**Formation energy, density and volume per atom for a set of crystals of space group Imm2**

The table below lists the formation energy, density and volume per atom of 7 crystals of space group Imm2, calculated with AM05 in SIESTA.

| crystal | formation energy (eV/atom) | density (g/cm³) | volume per atom (Å³) |
|---|---|---|---|
| SnPb2TeS2 | −0.434 | 7.1 | 28.39 |
| Al2W2SO7 | −2.020 | 7.1 | 11.10 |
| SiGe | 0.023 | 3.9 | 21.68 |
| SrCaSn2Se6 | −0.910 | 4.9 | 28.39 |
| AlIn2SbP2 | −0.182 | 4.5 | 26.94 |
| Ge2SnTeS2 | −0.227 | 5.3 | 23.91 |
| BaCaRu2O6 | −1.856 | 6.5 | 12.12 |

The 3 crystals that contain sulfur have a mean density of 6.5 g/cm³. The others average 5.0 g/cm³. Where formation energy is higher, density is usually lower. Against the tendency, SnPb2TeS2 shows a higher formation energy than BaCaRu2O6 (−0.434 eV/atom vs. −1.856 eV/atom), while its density is higher (7.1 g/cm³ vs. 6.5 g/cm³).